# Computed values of defect formation energy, maximum shift of a host atom and gap between filled and empty levels for tellurium interstitials

Using PBEsol in GPAW 26.7.0, the defect formation energy, maximum shift of a host atom and gap between filled and empty levels were calculated for 7 tellurium interstitials, and these values make up the table below.

| crystal | crystal structure | defect | defect formation energy (eV) | max. shift of a host atom (Å) | gap between filled and empty levels (eV) |
|---|---|---|---|---|---|
| KLiTe | P4/nmm | Te interstitial, +1.5% biaxial strain in the (001) plane, cell of 25 atoms | 1.5 | 1.12 | 1.535 |
| LiGaTe2 | P-4m2 | Te interstitial, cell of 33 atoms | 1.1 | 1.45 | 0.559 |
| Sr2Li2TeC | Pmn2_1 | Te interstitial, cell of 25 atoms | −0.8 | 1.52 | 0.378 |
| Cd2TeS | R3m | Te interstitial, cell of 29 atoms | 1.5 | 2.73 | 0.369 |
| ZrSiTe | P4/nmm | Te interstitial, cell of 25 atoms | 4.3 | 2.21 | 0.000 |
| GeTe | R3m | Te interstitial, cell of 33 atoms | 3.1 | 2.81 | 0.000 |
| Ge2SnTe2Se | P3m1 | Te interstitial, cell of 25 atoms | 2.6 | 2.06 | 0.000 |

Taking only the 3 crystals that contain lithium, the mean gap between filled and empty levels is 0.824 eV, while for the remaining crystals it is 0.092 eV. Crystals with a larger maximum shift of a host atom tend to have a smaller gap between filled and empty levels, although this is a general tendency and not a strict rule. One exception can be seen when comparing the Te interstitial in Cd2TeS with the Te interstitial in Ge2SnTe2Se. Although the Te interstitial in Cd2TeS has the larger maximum shift of a host atom (2.73 Å against 2.06 Å), its gap between filled and empty levels of 0.369 eV is larger than that of the Te interstitial in Ge2SnTe2Se, which is 0.000 eV.